Elastic constant C12, shear modulus and lattice parameter a of crystals with the cubic Laves structure

We use UPET 0.3.1 with PET-OMAD-S to calculate the elastic constant C12, shear modulus and lattice parameter a of 8 crystals with the cubic Laves structure. The table shows the results.

```
crystal  C12 (GPa)  shear modulus (GPa)  a (Å)
NbW2           197                 87.9  7.432
HfNi2          130                 80.4  6.841
V2Mo           163                 67.2  6.915
ScAl2           36                 60.3  7.526
YAl2            34                 55.9  7.800
LaAl2           31                 31.6  8.027
RbSb2           25                 17.4  9.128
KSb2            27                 17.3  9.045
```

The elastic constant C12 ranges from 25 GPa for RbSb2 up to 197 GPa for NbW2. As a rule, the table shows a higher elastic constant C12 for crystals whose shear modulus is higher. Compared with V2Mo, HfNi2 goes against the trend. It has a higher shear modulus, 80.4 GPa instead of 67.2 GPa, and still its elastic constant C12 of 130 GPa is lower than the 163 GPa of V2Mo. The series ScAl2 36 GPa, YAl2 34 GPa, LaAl2 31 GPa replaces one element by the next one down its group, and each step lowers the elastic constant C12. Taking the 3 crystals that contain aluminium as one group, we obtain a mean elastic constant C12 of 34 GPa. The other crystals give 108 GPa.